**Crystals that contain vanadium: volume per atom and density**

The table lists volume per atom and density for 15 crystals that contain vanadium, calculated with PBEsol in SIESTA 5.4.2. Atomic masses were taken from the formulas. They are not calculation output.

```json
[
  {"crystal": "HfVW2Si4", "structure": "Pmm2", "volume per atom (Å³)": 14.910, "density (g/cm³)": 9.9, "mean atomic mass (u)": 88.7},
  {"crystal": "VNi2Si", "structure": "Pmc2_1", "volume per atom (Å³)": 11.413, "density (g/cm³)": 7.1, "mean atomic mass (u)": 49.1},
  {"crystal": "ZrVN2", "structure": "R-3m", "volume per atom (Å³)": 10.163, "density (g/cm³)": 7.0, "mean atomic mass (u)": 42.5},
  {"crystal": "HfV3O8", "structure": "C2/m", "volume per atom (Å³)": 10.328, "density (g/cm³)": 6.2, "mean atomic mass (u)": 38.3},
  {"crystal": "TaVS5", "structure": "P2/m", "volume per atom (Å³)": 19.743, "density (g/cm³)": 4.7, "mean atomic mass (u)": 56.0},
  {"crystal": "VMnZn", "structure": "Ama2", "volume per atom (Å³)": 12.409, "density (g/cm³)": 7.6, "mean atomic mass (u)": 57.1},
  {"crystal": "V3Ag", "structure": "Cu3Au type", "volume per atom (Å³)": 14.045, "density (g/cm³)": 7.7, "mean atomic mass (u)": 65.2},
  {"crystal": "TaV", "structure": "P4/mmm", "volume per atom (Å³)": 15.509, "density (g/cm³)": 12.4, "mean atomic mass (u)": 115.9},
  {"crystal": "TiV2MoN4", "structure": "P3m1", "volume per atom (Å³)": 9.113, "density (g/cm³)": 6.9, "mean atomic mass (u)": 37.7},
  {"crystal": "TaVF", "structure": "Cm", "volume per atom (Å³)": 13.347, "density (g/cm³)": 10.4, "mean atomic mass (u)": 83.6},
  {"crystal": "Hf2VPtSi4", "structure": "Pm", "volume per atom (Å³)": 15.708, "density (g/cm³)": 9.5, "mean atomic mass (u)": 89.4},
  {"crystal": "TiVN2", "structure": "R-3m", "volume per atom (Å³)": 8.918, "density (g/cm³)": 5.9, "mean atomic mass (u)": 31.7},
  {"crystal": "Ti2TaVSi4", "structure": "Pmm2", "volume per atom (Å³)": 14.230, "density (g/cm³)": 6.4, "mean atomic mass (u)": 55.0},
  {"crystal": "NbVN2", "structure": "P-6m2", "volume per atom (Å³)": 9.617, "density (g/cm³)": 7.4, "mean atomic mass (u)": 43.0},
  {"crystal": "VSi5C6", "structure": "P-4m2", "volume per atom (Å³)": 10.665, "density (g/cm³)": 3.4, "mean atomic mass (u)": 22.0}
]
```

Crystals with a higher mean atomic mass mostly have a higher density as well. The tendency does not hold for TaVS5 and ZrVN2. Despite a higher mean atomic mass (56.0 u against 42.5 u), TaVS5 has a lower density, 4.7 g/cm³ against 7.0 g/cm³. Despite heavier atoms, TaVS5 is less dense than ZrVN2. Its atoms take up more room, 19.743 Å³ per atom against 10.163 Å³. With density equal to mean atomic mass over volume per atom, that explains the difference. The same break in the trend shows for Hf2VPtSi4 and TaVF. The mean atomic mass of Hf2VPtSi4 is higher, 89.4 u against 83.6 u, while its density (9.5 g/cm³) is lower than that of TaVF (10.4 g/cm³). The lower density of Hf2VPtSi4 comes from more room per atom, not lighter atoms. Volume per atom is 15.708 Å³ for Hf2VPtSi4 and 13.347 Å³ for TaVF. Since density is mean atomic mass divided by volume per atom, this outweighs the heavier atoms of Hf2VPtSi4. At the top of the density range is TaV with 12.4 g/cm³. At the bottom is VSi5C6 with 3.4 g/cm³.